For 14 crystals that contain magnesium, the volume per atom and minimum optical phonon frequency were calculated with PBE in VASP. The values are given below.

| crystal | volume per atom (Å³) | min. optical phonon at Γ (cm⁻¹) |
|---|---|---|
| Mg7Zr (Fm-3m) | 22.7 | 88.7 |
| Mg2Bi (P6/mmm) | 26.4 | −100.9 |
| Mg2CdN2 (P-3m1) | 13.0 | 89.9 |
| Mg5ZnO6 (P2/m) | 9.7 | 136.9 |
| MgZrO3 (R3c) | 11.8 | 187.6 |
| CaMg7Sn4 (P-43m) | 27.5 | 56.1 |
| CaMg7Ge4 (P-43m) | 23.1 | 105.0 |
| Na3YMgSe4 (P-43m) | 29.3 | 34.2 |
| MgCdTe2 (I-42d) | 35.3 | 42.4 |
| Mg3ZnO4 (P-43m) | 12.2 | 179.6 |
| Li2Mg (cubic Laves) | 19.8 | 82.3 |
| MgZnCl4 (Cmmm) | 22.3 | 27.0 |
| Mg2CdAs2 (P-3m1) | 22.6 | 51.7 |
| Mg2PbSe3 (P-3m1) | 23.8 | 55.4 |

As a rule, the volume per atom falls as the minimum optical phonon frequency rises in this table. CaMg7Sn4 and MgZnCl4 run against this. CaMg7Sn4 has the higher minimum optical phonon frequency (56.1 cm⁻¹ against 27.0 cm⁻¹), but its volume per atom, 27.5 Å³, is larger than the 22.3 Å³ of MgZnCl4. The minimum optical phonon frequency of MgZrO3, 187.6 cm⁻¹, is the highest minimum optical phonon frequency in the table. At the other end stands Mg2Bi with −100.9 cm⁻¹. A negative value in the phonon frequency table is to be read as an imaginary frequency. This means the structure is not stable as given.